Consider the 17 point defects in crystals that contain nickel in the table below, whose change in volume per atom and distance to the site's neighbours have been obtained from PET-MAD-S 1.6 calculations run in UPET.

| crystal | crystal structure | defect | change in volume (%) | mean distance to neighbours (Å) |
|---|---|---|---|---|
| NiPtAs4 | P2_1/c | Sn-doped, cell of 24 atoms | 1.523 | 2.571 |
| NiRuSi2 | P4/mmm | Ir-doped, cell of 32 atoms | 0.328 | 2.688 |
| InNi | CsCl type | Cd-doped, cell of 32 atoms | -0.158 | 2.723 |
| HfNi2Si2 | I4/mmm | Zn-doped, cell of 25 atoms | 0.649 | 2.332 |
| NiPtSi2 | Pmn2_1 | 12.5% In | 3.966 | 2.699 |
| CoNiSi4 | R-3m | 25% Sn | 14.838 | 2.717 |
| LaNiBN | P4/nmm | 12.5% S | 3.669 | 2.025 |
| NiSi | Pmmn | 6.25% Zn, +0.75% biaxial strain in the (001) plane | 0.439 | 2.546 |
| NbNiSi | half-Heusler | Zr-doped, cell of 24 atoms | 0.992 | 2.489 |
| ThNi2Ge2 | I4/mmm | 5.56% Sb, +0.75% biaxial strain in the (001) plane | 0.727 | 2.570 |
| NiSi2 | fluorite | Pt-doped, cell of 48 atoms | 0.345 | 2.556 |
| SrGa2NiPt | P4/nmm | Cu-doped, cell of 30 atoms | 0.500 | 2.462 |
| Ti2NiPtSi2 | Pmn2_1 | Ag-doped, cell of 24 atoms | 0.672 | 2.737 |
| NiPdSi | Amm2 | Cu-doped, cell of 27 atoms | -0.912 | 2.483 |
| Ni3Sn | P6_3/mmc | Pb-doped, cell of 24 atoms | 1.259 | 2.675 |
| MgNi2Sb | Heusler | Pb-doped, cell of 32 atoms | 0.767 | 2.719 |
| NiPdSiGe | Pmm2 | 12.5% Sn | 1.686 | 2.704 |

The change in volume per atom ranges from -0.912 % for Cu-doped NiPdSi up to 14.838 % for CoNiSi4 with 25% Sn. No clear connection between the change in volume per atom and the distance to the site's neighbours can be read from these values.